# The surface energy and work function of films with (0001) faces

The table collects calculated surface energy and work function for 11 films with (0001) faces. The method was r2SCAN, and the program VASP.

| crystal | crystal structure | film | surface energy (J/m²) | work function (eV) |
|---|---|---|---|---|
| Pt4B(0001) | R-3m | 5.3 Å | 1.288 | 5.434 |
| Cu3Ge(0001) | P6_3/mmc | 12.5 Å | 1.025 | 4.730 |
| InNi3(0001) | P6_3/mmc | 6.2 Å | 1.575 | 4.663 |
| Te(0001) | P3_121 | 10.0 Å | 0.381 | 4.649 |
| Ti(0001) | hcp | 20.9 Å | 2.195 | 4.549 |
| Li3Ga2(0001) | R-3m | 13.8 Å | 2.031 | 4.431 |
| Ti4Al3(0001) | P6_3/m | 9.0 Å | 1.881 | 4.361 |
| WSi2(0001) | P6_222 | 6.6 Å | 2.096 | 4.282 |
| Al(0001) | P6_3/mmc | 4.7 Å | 0.843 | 4.195 |
| CrSi2(0001) | P6_422 | 8.4 Å | 2.007 | 4.160 |
| In(0001) | hcp | 7.9 Å | 0.332 | 4.110 |

Looking down the column for work function, we find the largest value for Pt4B(0001) (5.434 eV) and the smallest for In(0001) (4.110 eV). Ordering the crystals by surface energy does not bring any evident order to their work function.